Change in volume per atom and distance to the site's neighbours for a set of point defects in crystals that contain oxygen

PBEsol calculations in Quantum ESPRESSO give the change in volume per atom and distance to the site's neighbours of the 14 point defects in crystals that contain oxygen listed here.

```
crystal,crystal structure,defect,change in volume (%),mean distance to neighbours (Å)
Si3GeO8,C2,"Al-doped, cell of 24 atoms",4.53,1.7404
ScTaSi2O8,I-4m2,"Ga-doped, cell of 36 atoms",1.89,1.7974
Sr2Cu3Br2O4,I4/mmm,12.5% N,0.28,1.8517
MgZn2O3,P3m1,"Fe-doped, cell of 36 atoms",0.39,1.9508
Sr3ZrTi2O9,P-3m1,"Nb-doped, cell of 45 atoms",1.19,1.9717
ZnHgO2,R3m,7.14% N,-0.43,1.9969
RbKNb2O6,Amm2,8.33% N,17.58,2.0094
TaNbO5,Pm,10% N,1.14,2.0679
KScO2,R-3m,25% Hf,0.83,2.1219
SrLaCuO4,I4mm,25% N,0.30,2.1440
Cu2O,P4_2/nnm,"25% F, +1.2% biaxial strain in the (001) plane",-1.51,2.2684
ZrO2,P4_2/mnm,12.5% F,2.47,2.2869
LiH2BrO,Cmcm,25% Te,4.36,2.4420
SrTiO3,cubic perovskite,"Mg-doped, cell of 35 atoms",-0.99,2.7140
```

The distance to the site's neighbours does not follow the change in volume per atom in any clear way here. The distance to the site's neighbours is largest for Mg-doped SrTiO3 and smallest for Al-doped Si3GeO8, at 2.7140 Å and 1.7404 Å.